# Calculated Debye temperature, bulk modulus and density of states near the Fermi level of crystals of space group Pm-3m

The following table contains calculated values of the Debye temperature, bulk modulus and density of states near the Fermi level for 6 crystals of space group Pm-3m. The calculations were carried out in the unnamed plane-wave code with r2SCAN.

```
crystal  elastic Debye temperature (K)  bulk modulus (GPa)  DOS within 0.2 eV of the Fermi level (states/eV per atom)
La3YN                           235.81                52.8                                                        1.0
Ca3GeAs                         289.35                35.3                                                        0.9
Ca3GeP                          333.13                38.4                                                        0.9
Y3ZnN                           413.59                86.9                                                        0.7
Ca3GeN                          423.58                60.9                                                        0.7
Hf4C3N                          567.38               256.6                                                        0.2
```

A higher Debye temperature tends to go with a lower density of states near the Fermi level in this table.